Calculated density and mean nearest-neighbour distance of crystals of space group I4/mmm

Below are the density and mean nearest-neighbour distance of 12 crystals of space group I4/mmm. All values were calculated at the PW91 level with SIESTA.

| crystal | density (g/cm³) | mean nearest-neighbour distance (Å) |
|---|---|---|
| Sr2CaN2 | 3.595 | 2.4665 |
| Ti | 4.598 | 2.8306 |
| Be12Pt | 4.626 | 2.1506 |
| Rb2AgPdF6 | 4.822 | 2.3080 |
| BaSn2P2 | 5.016 | 2.9527 |
| BaCu2S2 | 5.569 | 2.5959 |
| MoSi2 | 6.138 | 2.6104 |
| BaCu2Se2 | 6.345 | 2.7180 |
| BaCu2O2 | 6.956 | 2.3734 |
| YPd2B2C | 7.211 | 1.9395 |
| BaHg2P2 | 8.198 | 2.7234 |
| MgHf4ZnI2N6 | 8.856 | 2.3123 |

The density and the mean nearest-neighbour distance vary largely independently of each other in these data. Although the density is almost identical for Ti (4.598 g/cm³) and Be12Pt (4.626 g/cm³), the mean nearest-neighbour distance differs markedly: 2.8306 Å against 2.1506 Å. Going down the group in the series BaCu2O2 2.3734 Å, BaCu2S2 2.5959 Å, BaCu2Se2 2.7180 Å, the mean nearest-neighbour distance increases at every step.